Calculated values of the band gap and electron affinity are given below for 6 films that contain oxygen. They were obtained with BLYP, using SIESTA. Prior to these calculations, the structures had been relaxed with PBE.

```
crystal	crystal structure	film	band gap (eV)	electron affinity (eV)
YAlO3(11-20)	R-3c	10.6 Å	4.14	2.024
Lu2Si2O7(110)	C2/m	16.0 Å	4.13	2.101
Li2ZrO3(010)	C2/c	13.6 Å	2.86	2.174
Al2O3(100)	C2/m	11.6 Å	4.50	2.273
SiO2(110)	C222_1	13.2 Å	1.50	4.758
TiSiO4(100)	Cmmm	15.7 Å	0.89	6.333
```

The electron affinity tends to be smaller where the band gap is larger. Comparison of Al2O3(100) with Lu2Si2O7(110) shows a departure from this pattern. The band gap of Al2O3(100) is larger (4.50 eV compared with 4.13 eV), whereas its electron affinity is larger (2.273 eV compared with 2.101 eV).

Averaged over the 3 crystals that contain silicon, the band gap amounts to 2.17 eV. For the rest of the table the corresponding mean is 3.83 eV. Of all entries, the band gap of Al2O3(100) is the largest, with 4.50 eV. The band gap of TiSiO4(100) is the smallest, with 0.89 eV.